## Densities of states near the Fermi level of crystals of three elements

For 6 crystals of three elements, the table gives the densities of states near the Fermi level. These values come from calculations with rSCAN, carried out in VASP. Before these calculations, the structures had been relaxed with a different method, r2SCAN. The mean atomic mass comes straight from the formula and is not an outcome of the calculations.

| crystal | structure | mean atomic mass (u) | DOS within 0.2 eV of the Fermi level (states/eV per atom) |
|---|---|---|---|
| CuAg5Sn2 | Pmm2 | 105 | 0.28 |
| TaNb4N5 | Amm2 | 62 | 0.08 |
| CoHSe2 | Cmcm | 54 | 0.29 |
| CdCu4O5 | I-4m2 | 45 | 0.99 |
| Ti2MoN3 | P-3m1 | 39 | 0.50 |
| Ti2NbAl6 | C222 | 39 | 0.99 |

If we compare the density of states near the Fermi level with the mean atomic mass, the one generally rises as the other falls, though not in every case. One exception is CdCu4O5 compared with Ti2MoN3. Although the density of states near the Fermi level of CdCu4O5 is higher, at 0.99 states/eV per atom against 0.50 states/eV per atom, its mean atomic mass of 45 u is higher than the 39 u of Ti2MoN3.